The table below lists the maximum shift of a host atom and outward shift of the neighbours of 8 point defects in crystals that contain indium, all calculated with r2SCAN in the unnamed plane-wave code.

```
crystal    crystal structure                                                       defect  max. shift of a host atom (Å)  mean outward shift of neighbours (Å)
ScInN2                Pmn2_1                          In-on-Sc antisite, cell of 32 atoms                          0.082                                  0.06
In3AsP2                 P3m1             In-on-P antisite (site 2 of 2), cell of 24 atoms                          0.192                                  0.17
In2O3                   R-3c                                  O vacancy, cell of 39 atoms                          0.216                                 -0.05
Al2In2P3N               P3m1           In vacancy (next to 3 N and 1 P), cell of 31 atoms                          0.406                                  0.24
AlIn5Sb6                Pmm2                   In vacancy (site 3 of 3), cell of 23 atoms                          0.427                                 -0.36
In3Cu8Sn                 R3m  In vacancy (next to 12 Cu, 1 In and 3 Sn), cell of 35 atoms                          0.463                                 -0.07
Ga3In2Sb5                R3m                   In vacancy (site 1 of 2), cell of 29 atoms                          0.490                                 -0.41
InGaZnO4                Imma    O vacancy (next to 2 Ga, 1 In and 1 Zn), cell of 27 atoms                          0.730                                 -0.07
```

Of all the crystals listed, the O vacancy in InGaZnO4 has the largest maximum shift of a host atom and the In-on-Sc antisite in ScInN2 the smallest maximum shift of a host atom: 0.730 Å and 0.082 Å, respectively. Going up in outward shift of the neighbours, the maximum shift of a host atom mostly goes down: a larger outward shift of the neighbours tends to come with a smaller maximum shift of a host atom. One exception is the In vacancy in Al2In2P3N compared with the In-on-Sc antisite in ScInN2: the outward shift of the neighbours of the In vacancy in Al2In2P3N is larger (0.24 Å against 0.06 Å), but its maximum shift of a host atom is larger, at 0.406 Å against 0.082 Å.